Calculated values of maximum atomic spin moment and gap between filled and empty levels for point defects in crystals that contain aluminium

For 11 point defects in crystals that contain aluminium, the table gives the maximum atomic spin moment and gap between filled and empty levels as we calculate them with PBE0@PBE, using GPAW 26.7.0. The crystal structures come from an earlier relaxation with PBEsol.

```
crystal    crystal structure                                                                    defect  max. spin moment of an atom (μB)  gap between filled and empty levels (eV)
Al3GaO6                   R3                                                Mo-doped, cell of 40 atoms                              2.36                                      3.80
LiAlO2              P4_12_12                                              Al vacancy, cell of 31 atoms                              0.37                                      1.91
RbKAl2F8                Cmmm                                                Ge-doped, cell of 24 atoms                              0.32                                      2.32
LuAl3O6                   R3                                Al vacancy (site 2 of 3), cell of 39 atoms                              0.25                                      1.86
Al2GaInN4              P-42m                                              In vacancy, cell of 31 atoms                              0.23                                      1.62
YAl2InN4               P-42m                                                                   12.5% C                              0.23                                      2.59
ZnAl2O4               spinel                                          H interstitial, cell of 29 atoms                              0.20                                      2.84
AlB5N6                    R3                                                 C-doped, cell of 48 atoms                              0.19                                      2.12
Al2TeSe                    –                                         Bi-doped, sheet, cell of 36 atoms                              0.17                                      1.40
InAlN2                  P3m1                                          N interstitial, cell of 37 atoms                              0.15                                      2.35
AlBN2                   P3m1  H interstitial, −1% biaxial strain in the (0001) plane, cell of 37 atoms                              0.12                                      2.41
```

The maximum atomic spin moment is largest for Mo-doped Al3GaO6, at 2.36 μB, and smallest for the H interstitial in AlBN2, at 0.12 μB. For these crystals, the maximum atomic spin moment tells us little about the gap between filled and empty levels: the two show no clear relation. Averaged over the 4 crystals that contain oxygen, the maximum atomic spin moment is 0.79 μB, against 0.20 μB for the remaining crystals.